Using VASP, the density, mean nearest-neighbour distance and band gap of 16 crystals of space group R-3m were calculated with rVV10. The results are tabulated below.

```
crystal,density (g/cm³),mean nearest-neighbour distance (Å),band gap (eV)
Al4C3,2.91,1.9794,1.46
GeB4,3.89,1.8652,0.00
KGaO2,4.60,2.2303,2.78
GeI2,4.90,3.0606,1.85
Sc2GeTe4,5.28,2.9381,0.73
Sc2SnTe4,5.35,2.9923,0.42
MgZn3O4,5.81,2.1575,1.29
Sc2PbTe4,5.91,3.0029,0.58
ZrGeN2,5.92,2.3196,0.23
GeSnN2,6.67,2.3424,0.00
Ta2Si4C5,6.95,1.9724,0.00
GeBi2Te4,6.96,3.0964,0.49
HfSe2,7.03,2.7075,0.38
CoNi,8.85,2.4916,0.00
Ta2Al3Cu,9.19,2.6393,0.00
Ta2Al3Ni,9.25,2.6207,0.00
```

Crystals with a higher density mostly have a smaller band gap. One exception is given by GeBi2Te4 and GeB4, with values of density of 6.96 g/cm³ and 3.89 g/cm³ and values of band gap of 0.49 eV and 0.00 eV. Here the crystal with the higher density, GeBi2Te4, has the larger band gap. No monotonic trend in band gap is found down the group in the series Sc2GeTe4 0.73 eV, Sc2SnTe4 0.42 eV, Sc2PbTe4 0.58 eV, in which only one element is varied. A mean band gap of 0.00 eV is found for the 3 crystals that contain tantalum. For the others, the mean is 0.79 eV.